**Films with (100) faces: electron affinity and band gap**

For 7 films with (100) faces, the table gives the electron affinity and band gap as calculated with HSE06 in VASP 6.6.1. Before these calculations, the structures had been relaxed with another method, PBEsol.

| crystal | crystal structure | film | electron affinity (eV) | band gap (eV) |
|---|---|---|---|---|
| RbLiSe(100) | P4/nmm | 11.4 Å | 1.66 | 2.901 |
| YbH2(100) | Pnma | 11.3 Å | 1.96 | 4.129 |
| Si2Ge3Sn(100) | I-4m2 | 4.0 Å, H-capped | 2.90 | 2.198 |
| Pb2SeS(100) | P4/nmm | 8.6 Å | 3.29 | 1.574 |
| Al3SbAs2(100) | Imm2 | 4.1 Å | 3.44 | 2.488 |
| HgTe(100) | zinc blende | 11.5 Å | 4.24 | 1.003 |
| Te5Se(100) | C2 | 17.6 Å | 4.43 | 0.858 |

At the top of the range of electron affinity is Te5Se(100) with 4.43 eV. At the bottom is RbLiSe(100) with 1.66 eV. In most cases, a crystal with a larger band gap has a smaller electron affinity. Compare YbH2(100) with RbLiSe(100). The band gap of YbH2(100) is larger (4.129 eV against 2.901 eV), while its electron affinity is larger (1.96 eV against 1.66 eV).